### Calculated values of substitution energy, change in volume per atom and distance to the site's neighbours for zinc-doped crystals

All values in the table below are results of calculations with PBEsol in the unnamed code. They give the substitution energy, change in volume per atom and distance to the site's neighbours of 7 zinc-doped crystals.

| crystal | crystal structure | defect | substitution energy (eV) | change in volume (%) | mean distance to neighbours (Å) |
|---|---|---|---|---|---|
| InAgS2 | I-42d | Zn-doped, cell of 32 atoms | 0.50 | -1.990 | 2.33 |
| ZrO2 | P2_1/c | Zn-doped, cell of 24 atoms | 10.54 | -0.119 | 2.20 |
| Ta2GaC | P6_3/mmc | Zn-doped, cell of 32 atoms | 0.48 | 0.055 | 2.95 |
| MoN | P6_3/mmc | Zn-doped, cell of 32 atoms | 1.62 | 0.125 | 2.24 |
| WSi2 | I4/mmm | Zn-doped, cell of 48 atoms | 0.99 | 0.196 | 2.63 |
| CoAg | R-3m | Zn-doped, cell of 32 atoms | -1.06 | 0.698 | 2.74 |
| TiO2 | I4_1/amd | Zn-doped, cell of 30 atoms | 9.26 | 0.900 | 2.04 |

- Of all crystals listed, Zn-doped Ta2GaC has the largest distance to the site's neighbours (2.95 Å) and Zn-doped TiO2 the smallest (2.04 Å).
- The distance to the site's neighbours and the substitution energy tend to move in opposite directions across the table.
- The tendency does not hold for Zn-doped ZrO2 and Zn-doped TiO2. With a distance to the site's neighbours of 2.20 Å, Zn-doped ZrO2 exceeds Zn-doped TiO2 (2.04 Å), but the substitution energy of Zn-doped ZrO2, 10.54 eV, is higher than that of Zn-doped TiO2, 9.26 eV.